Table: mean nearest-neighbour distance, maximum zone-centre phonon frequency without LO shift, shear modulus and Debye temperature of crystals that contain iridium

Below: mean nearest-neighbour distance, maximum zone-centre phonon frequency without LO shift, shear modulus and Debye temperature for 9 crystals that contain iridium, as calculated with MACE-MPA-0 in MACE.

| crystal | structure | mean nearest-neighbour distance (Å) | max. phonon at Γ, no LO shift (cm⁻¹) | shear modulus (GPa) | elastic Debye temperature (K) |
|---|---|---|---|---|---|
| CoIrRu | Imm2 | 2.6253 | 186.06 | 175.64 | 482.32 |
| NbCo2Ir | P4/mmm | 2.6457 | 216.36 | 125.61 | 443.38 |
| IrRuSi2 | P2_1 | 2.4646 | 370.44 | 114.16 | 454.03 |
| Ir3O8 | Cmmm | 1.9238 | 783.29 | 95.30 | 474.05 |
| Ni6PdIrSi8 | Pm | 2.3079 | 394.93 | 68.91 | 443.46 |
| TiIrRuW | P4mm | 2.5491 | 236.35 | 56.33 | 268.34 |
| CuAgIrMo | P3m1 | 2.6931 | 197.16 | 50.76 | 271.74 |
| Na4IrRuO6 | C2 | 2.1373 | 473.78 | 45.03 | 411.72 |
| NiIr3Si8 | Pmmm | 2.4136 | 362.58 | 34.90 | 287.26 |

In most cases, a crystal with a higher Debye temperature also showed a higher shear modulus. Against this tendency, the shear modulus of Ir3O8 (95.30 GPa) was lower than that of NbCo2Ir (125.61 GPa), even though Ir3O8 had the higher Debye temperature (474.05 K against 443.38 K). The shear modulus was highest for CoIrRu (175.64 GPa) and lowest for NiIr3Si8 (34.90 GPa).